For 13 films with (100) faces, we calculated the work function, surface energy and mean nearest-neighbour distance with PBE, running CP2K 2026.2. Here is what came out.

| crystal | crystal structure | film | work function (eV) | surface energy (J/m²) | mean nearest-neighbour distance (Å) |
|---|---|---|---|---|---|
| Al4RuOs(100) | C2/m | 8.4 Å | 3.19 | 1.9 | 2.604 |
| ZnAl4Pd(100) | I422 | 9.3 Å | 4.00 | 1.0 | 2.545 |
| CoNiSi2(100) | P2_1 | 13.2 Å | 4.92 | 1.8 | 2.288 |
| PdIrSi2(100) | Pmn2_1 | 3.5 Å | 4.64 | 1.4 | 2.382 |
| PdSn2Pb2(100) | P2/c | 12.0 Å | 3.94 | 0.3 | 2.868 |
| AlNiPtAs(100) | Pmn2_1 | 3.7 Å | 4.29 | 1.0 | 2.438 |
| TiIrSi2(100) | Pmn2_1 | 3.9 Å | 4.75 | 1.5 | 2.468 |
| ZrSiS(100) | P4/nmm | 8.9 Å | 4.55 | 1.7 | 2.568 |
| NiRuGe2(100) | P2_1 | 14.3 Å | 4.51 | 1.4 | 2.443 |
| RuAs2(100) | Pnnm | 5.4 Å | 4.78 | 1.9 | 2.388 |
| CdPtPb(100) | P4/nmm | 14.2 Å | 3.99 | 0.5 | 2.786 |
| HfV3(100) | Cmmm | 9.2 Å | 3.29 | 1.9 | 2.465 |
| TiSi(100) | Cmmm | 9.0 Å | 3.93 | 1.6 | 2.626 |

As a rough rule here, the larger the mean nearest-neighbour distance, the smaller the work function. Compare PdSn2Pb2(100) with Al4RuOs(100). The mean nearest-neighbour distance is larger for PdSn2Pb2(100) (2.868 Å against 2.604 Å), but the work function of PdSn2Pb2(100) is larger (3.94 eV against 3.19 eV).